## Calculated phonon-limited electron mobility at 300 K, density, lattice parameter c and minimum direct gap for crystals of space group I-4m2

For 9 crystals of space group I-4m2, I calculated the phonon-limited electron mobility at 300 K, density, lattice parameter c and minimum direct gap with PBEsol in Quantum ESPRESSO, and the results are in the table below. For the mobility, the bands were fitted to HSE06 in VASP, and the electron–phonon couplings come from a GGA in Quantum ESPRESSO.

\begin{tabular}{lrrrr}
\hline
crystal & electron mobility at 300 K (cm²/(V s)) & density (g/cm³) & c (Å) & minimum direct gap (eV) \\
\hline
AlB2N3 & 540.65 & 3.446 & 11.9185 & 3.5 \\
AlIn2N3 & 1435.32 & 6.087 & 14.3775 & 0.5 \\
Al2InN3 & 713.98 & 4.879 & 13.7392 & 1.7 \\
MgZn2O3 & 211.30 & 4.759 & 13.5098 & 1.4 \\
B3PN2 & 492.54 & 3.329 & 11.8618 & 1.5 \\
AlB2PN2 & 513.25 & 3.200 & 12.6647 & 1.1 \\
ScGa2N3 & 1053.46 & 5.096 & 13.8461 & 2.4 \\
GeSnO4 & 235.62 & 5.811 & 9.7050 & 1.9 \\
ScAl2N3 & 457.81 & 3.344 & 13.6699 & 2.4 \\
\hline
\end{tabular}

On the whole, the lattice parameter c rises with the phonon-limited electron mobility at 300 K in this table. Compare AlB2N3 with ScAl2N3. The phonon-limited electron mobility at 300 K of AlB2N3 is higher (540.65 cm²/(V s) against 457.81 cm²/(V s)), and still its lattice parameter c of 11.9185 Å is smaller than that of ScAl2N3, which is 13.6699 Å.